**A table of densities for crystals of space group Imm2**

I calculated the densities of 10 crystals of space group Imm2 with PBE, using VASP, and the values are collected below. Only the mean atomic mass is not a calculated quantity here, since it follows from the formula.

| crystal | mean atomic mass (u) | density (g/cm³) |
|---|---|---|
| ZnHg2Te3 | 142 | 6.87 |
| Al6GaSbAs6 | 57 | 3.89 |
| AlIn4Sb5 | 110 | 5.18 |
| MgHg2Te3 | 135 | 6.21 |
| Cd2HgSe3 | 110 | 6.08 |
| Cd5TeSeS3 | 86 | 5.01 |
| Ta3WMoC5 | 88 | 13.41 |
| SiGeSn2 | 85 | 4.87 |
| MgCdSn2O4 | 55 | 4.98 |
| Ga3In2P5 | 59 | 4.29 |

Of all entries, Ta3WMoC5 shows the highest density, at 13.41 g/cm³, while the lowest density belongs to Al6GaSbAs6, at 3.89 g/cm³. As a tendency, I see a higher mean atomic mass in the crystals whose density is higher.

This does not hold for Ta3WMoC5 and MgHg2Te3. With 13.41 g/cm³ against 6.21 g/cm³, Ta3WMoC5 has the higher density, yet its mean atomic mass is lower: 88 u against 135 u. More room per atom explains why MgHg2Te3 is less dense than Ta3WMoC5. Its volume per atom of 36.024 Å³, against 10.929 Å³, more than makes up for its heavier atoms. Measured volumes are usually slightly smaller than those from PBE, so the densities here are likely slightly too low. Whether every crystal here can be made is not something these calculations show. Some of them exist only on paper.